## A comparison of effective electron mass and mean nearest-neighbour distance among sheets that contain selenium

Here we give the effective electron mass and mean nearest-neighbour distance for 9 sheets that contain selenium. These are calculated values, obtained with PBE+D3(BJ) in the unnamed code.

| crystal | form | electron mass (mₑ) | mean nearest-neighbour distance (Å) |
|---|---|---|---|
| Hg3AsSe3SI | single layer | 0.395 | 2.52 |
| ZnSnSe2 | 2 layers | 0.436 | 2.56 |
| Bi2Se3 | 2 layers | 0.104 | 2.90 |
| GaInSe3 | single layer | 0.153 | 2.50 |
| WSeS | 3 layers | 0.590 | 2.45 |
| Nb2SeS3Br4 | 3 layers | 1.098 | 2.43 |
| PtSnSe2S2 | 2 layers | 0.517 | 2.48 |
| GaInSe2 | single layer | 0.161 | 2.53 |
| In2TeSe | single layer | 0.176 | 2.75 |

The effective electron mass ranges from 0.104 mₑ for Bi2Se3 to 1.098 mₑ for Nb2SeS3Br4. Sorting the table by mean nearest-neighbour distance shows the effective electron mass mostly decreasing as the mean nearest-neighbour distance increases. ZnSnSe2 goes against the trend when set beside GaInSe3. Its mean nearest-neighbour distance is larger, 2.56 Å against 2.50 Å, while its effective electron mass is larger, 0.436 mₑ against 0.153 mₑ.